**Computed minimum optical phonon frequency and band gap for crystals that contain bismuth**

For 6 crystals that contain bismuth, the table gives the minimum optical phonon frequency and band gap as obtained from RPBE calculations carried out with SIESTA 5.4.2.

\begin{tabular}{lrr}
\hline
crystal & min. optical phonon at Γ (cm⁻¹) & band gap (eV) \\
\hline
GaInBiAs (Pmm2) & 37.78 & 0.000 \\
KBiF4 (Cmmm) & -43.72 & 3.141 \\
InBiF4 (Cmmm) & -45.03 & 1.242 \\
In7Au4Bi (Amm2) & 26.85 & 0.000 \\
K2CuBiBr6 (Fm-3m) & -38.89 & 0.741 \\
AlInBi2 (R3m) & 29.47 & 0.000 \\
\hline
\end{tabular}

The highest minimum optical phonon frequency in the table belongs to GaInBiAs (37.78 cm⁻¹), the lowest to InBiF4 (−45.03 cm⁻¹). Crystals with a higher minimum optical phonon frequency tend to have a smaller band gap, although the trend is not without exceptions. KBiF4 and InBiF4 go against this trend. KBiF4 has the higher minimum optical phonon frequency of the two (−43.72 cm⁻¹ against −45.03 cm⁻¹), yet its band gap, 3.141 eV, is larger than that of InBiF4, 1.242 eV. The phonon frequencies are collected in the table. Following common practice, an imaginary frequency is written with a negative sign, and its presence means that this form of the structure is not stable.